The table lists 14 films with (010) faces with their ionisation energy, minimum direct gap, mean nearest-neighbour distance and surface energy. Every value comes from my PBEsol calculations in GPAW 26.7.0.

| crystal | crystal structure | film | ionisation energy (eV) | minimum direct gap (eV) | mean nearest-neighbour distance (Å) | surface energy (J/m²) |
|---|---|---|---|---|---|---|
| YScInN3(010) | Imm2 | 4.7 Å | 3.875 | 1.66 | 2.232 | 0.982 |
| ZrHfS4(010) | P2_1/m | 5.6 Å | 5.023 | 0.72 | 2.477 | 1.089 |
| Al2AsP(010) | Pmc2_1 | 20.4 Å | 5.380 | 1.53 | 2.388 | 0.750 |
| ZnCdSe2(010) | Cm | 8.3 Å | 5.798 | 1.73 | 2.449 | 0.311 |
| AlGa4As5(010) | Cm | 6.0 Å | 5.103 | 0.54 | 2.455 | 0.755 |
| CdPbO2(010) | P2_1/m | 6.0 Å | 5.010 | 2.12 | 2.072 | 0.440 |
| Al2InP3(010) | Imm2 | 17.8 Å | 5.510 | 1.58 | 2.383 | 0.990 |
| Ge2SnTe3(010) | Cm | 8.5 Å | 4.538 | 0.51 | 2.798 | 0.304 |
| AlIn2Sb2P(010) | Imm2 | 11.0 Å | 4.531 | 0.35 | 2.611 | 0.565 |
| Al4SbAs2P(010) | Cm | 10.2 Å | 5.244 | 0.85 | 2.425 | 0.737 |
| AlGaSe3(010) | Cm | 3.8 Å | 5.189 | 0.93 | 2.362 | 0.344 |
| Pb2O3(010) | Cmcm | 22.2 Å | 5.273 | 1.19 | 2.229 | 0.334 |
| Ge2TeS(010) | Cm | 8.0 Å | 4.840 | 0.80 | 2.533 | 0.304 |
| PdSeS(010) | P2_12_12_1 | 5.8 Å | 5.385 | 0.85 | 2.272 | 0.417 |

I see a general trend: a larger minimum direct gap usually comes with a smaller mean nearest-neighbour distance. One case that goes against this is ZnCdSe2(010) and PdSeS(010): ZnCdSe2(010) has the larger minimum direct gap of the two (1.73 eV against 0.85 eV), yet its mean nearest-neighbour distance of 2.449 Å is larger than the 2.272 Å of PdSeS(010). Of all the crystals here, CdPbO2(010) has the largest minimum direct gap, 2.12 eV, and AlIn2Sb2P(010) the smallest minimum direct gap, 0.35 eV.